Formation energy, mean nearest-neighbour distance and band gap of crystals that contain oxygen

For 14 crystals that contain oxygen, the formation energy, mean nearest-neighbour distance and band gap given below were calculated with r2SCAN using the unnamed code. The column for mean atomic mass reflects the formula alone, not the calculations.

| crystal | structure | formation energy (eV/atom) | mean atomic mass (u) | mean nearest-neighbour distance (Å) | band gap (eV) |
|---|---|---|---|---|---|
| Ba3Zr2SnO9 | Cmmm | −3.233 | 57.14 | 2.25 | 4.2 |
| ZnMoO4 | I4_1/a | −1.902 | 37.55 | 1.83 | 2.1 |
| Zn2SiO4 | spinel | −2.161 | 31.83 | 1.78 | 3.3 |
| GeSnO4 | P-6m2 | −1.474 | 42.56 | 1.77 | 2.9 |
| VO2 | Pbca | −2.623 | 27.65 | 1.79 | 0.0 |
| Ba2SrHf3O9 | Cmmm | −3.640 | 69.45 | 2.24 | 4.2 |
| Zr3SnO8 | I-42m | −3.224 | 43.36 | 2.04 | 4.5 |
| Cu2PdO4 | I4_1/a | −0.560 | 42.50 | 1.87 | 0.0 |
| KSbO2 | R-3m | −1.218 | 48.21 | 2.47 | 0.3 |
| W2SO5 | P4mm | −1.929 | 59.97 | 1.87 | 0.9 |
| HfTiO4 | I4_1/a | −3.548 | 48.39 | 1.89 | 3.7 |
| LuTaO4 | P2/c | −3.528 | 69.99 | 1.97 | 4.6 |
| La3YO | Pm-3m | −1.236 | 104.33 | 2.81 | 0.0 |
| TaSeO | Cmmm | −1.645 | 91.97 | 2.23 | 0.0 |

In most cases the mean nearest-neighbour distance is larger where the mean atomic mass is higher. LuTaO4 departs from this: its mean atomic mass is higher than that of KSbO2 (69.99 u against 48.21 u), yet its mean nearest-neighbour distance is smaller (1.97 Å against 2.47 Å). W2SO5 and Zr3SnO8 also depart from the tendency: W2SO5 has the higher mean atomic mass (59.97 u against 43.36 u), yet its mean nearest-neighbour distance is smaller (1.87 Å against 2.04 Å). The mean atomic mass of KSbO2 (48.21 u) is close to that of HfTiO4 (48.39 u), while the mean nearest-neighbour distance is 2.47 Å and 1.89 Å respectively. La3YO has the largest mean nearest-neighbour distance in the table, at 2.81 Å, and GeSnO4 the smallest, at 1.77 Å.